Band gap and mean nearest-neighbour distance for crystals of space group C2/m

Calculated values of band gap and mean nearest-neighbour distance are reported here for 11 crystals of space group C2/m. They were obtained with the unnamed code at the HSE06 level. The mean atomic mass requires no calculation, being determined by the composition of each crystal.

```
crystal     band gap (eV)  mean atomic mass (u)  mean nearest-neighbour distance (Å)
FeRu5Sn6              0.0                106.12                                2.658
Ni3Sn4                0.0                 92.99                                2.573
MnRu5Sn6              0.0                106.05                                2.678
NiCuAg2Sn4            0.0                101.60                                2.624
Na7Ag2P3              1.0                 39.13                                2.591
CdPbS2                1.3                 95.93                                2.709
Ba5SeS4               3.0                 89.39                                3.202
In2Ge2O7              3.9                 44.26                                1.812
Ba2YTaO6              5.1                 64.05                                2.174
SrCa4O5               5.2                 32.79                                2.380
Lu2Si2O7              6.5                 47.10                                1.732
```

Ba2YTaO6 and SrCa4O5 have almost the same band gap (5.1 eV and 5.2 eV) but clearly different values of mean atomic mass (64.05 u and 32.79 u). As a rule, though not in every case, the mean atomic mass is lower for crystals whose band gap is larger. The trend does not hold for Ba2YTaO6 and Na7Ag2P3. The band gap is larger for Ba2YTaO6 (5.1 eV) than for Na7Ag2P3 (1.0 eV), but the mean atomic mass of Ba2YTaO6, 64.05 u, is higher than the 39.13 u of Na7Ag2P3. The mean band gap is 5.2 eV for the 4 crystals that contain oxygen and 0.8 eV for those that do not.